### Crystals that contain oxygen: calculated minimum optical phonon frequency, mean nearest-neighbour distance and minimum direct gap

The minimum optical phonon frequency, mean nearest-neighbour distance and minimum direct gap shown here for 12 crystals that contain oxygen were obtained by calculation, with PBE as the method and VASP 6.6.1 as the program. The mean atomic mass in the table is taken from the formula rather than from the calculations.

| crystal | min. optical phonon at Γ (cm⁻¹) | mean nearest-neighbour distance (Å) | mean atomic mass (u) | minimum direct gap (eV) |
|---|---|---|---|---|
| K2TaVO6 (Fm-3m) | -321 | 2.098 | 40.6 | 0.65 |
| LiCoO2 (R-3m) | 224 | 1.977 | 24.5 | 1.06 |
| Ba2TeO (P3m1) | 24 | 2.794 | 104.6 | 1.34 |
| LiLaSn2O6 (Fm-3m) | -246 | 2.199 | 47.9 | 1.40 |
| Si2As2O (Cmc2_1) | 73 | 1.955 | 44.4 | 1.44 |
| CsAgO (I4/mmm) | 34 | 2.394 | 85.6 | 1.45 |
| TiO2 (Pa-3) | -255 | 2.001 | 26.6 | 1.71 |
| TiO2 (P4_2/nmc) | -49 | 1.895 | 26.6 | 2.52 |
| RbNbO3 (P4mm) | 98 | 2.103 | 45.3 | 2.61 |
| Li2ZrAlBO6 (R3m) | -229 | 1.731 | 21.7 | 3.14 |
| Sr2HfTiO6 (Amm2) | 74 | 2.087 | 49.8 | 3.16 |
| KSrCO3F (P-6m2) | 66 | 1.850 | 29.4 | 4.09 |

Knowing the minimum optical phonon frequency of a crystal in this table tells us little about its minimum direct gap.

Where a frequency in the table carries a minus sign, it stands for an imaginary mode. Such a mode indicates that the structure, as given, is not stable.